### Calculated densities of states near the Fermi level for crystals of four elements

For 8 crystals of four elements, the densities of states near the Fermi level were calculated with LDA, using FLEUR. The results are collected in the table that follows. The geometries were not optimised in these calculations but taken from an earlier relaxation with r2SCAN. Mean atomic masses follow from the chemical formulas and are therefore not computed quantities.

| crystal | mean atomic mass (u) | DOS within 0.2 eV of the Fermi level (states/eV per atom) |
|---|---|---|
| Ti2Mo2CN (Imm2) | 52.3 | 0.820 |
| TiVCN (R3m) | 31.2 | 0.425 |
| Nb3WMo2C3 (P3m1) | 76.7 | 0.377 |
| Nb4WC2N3 (P-6m2) | 62.2 | 0.356 |
| Li4NiHg2Sn (R3m) | 75.8 | 0.336 |
| TaNb3As2N2 (Pmm2) | 79.7 | 0.210 |
| Ca2SnPBr3 (P4/mmm) | 67.1 | 0.118 |
| TaWCN (Pmm2) | 97.7 | 0.090 |

Of all the entries, Ti2Mo2CN shows the highest density of states near the Fermi level and TaWCN the lowest: 0.820 states/eV per atom against 0.090 states/eV per atom. Crystals with a higher density of states near the Fermi level tend, on the whole, to have a lower mean atomic mass. The trend fails for Nb3WMo2C3 against Ca2SnPBr3: Nb3WMo2C3 leads in density of states near the Fermi level (0.377 states/eV per atom against 0.118 states/eV per atom), but its mean atomic mass is higher (76.7 u against 67.1 u).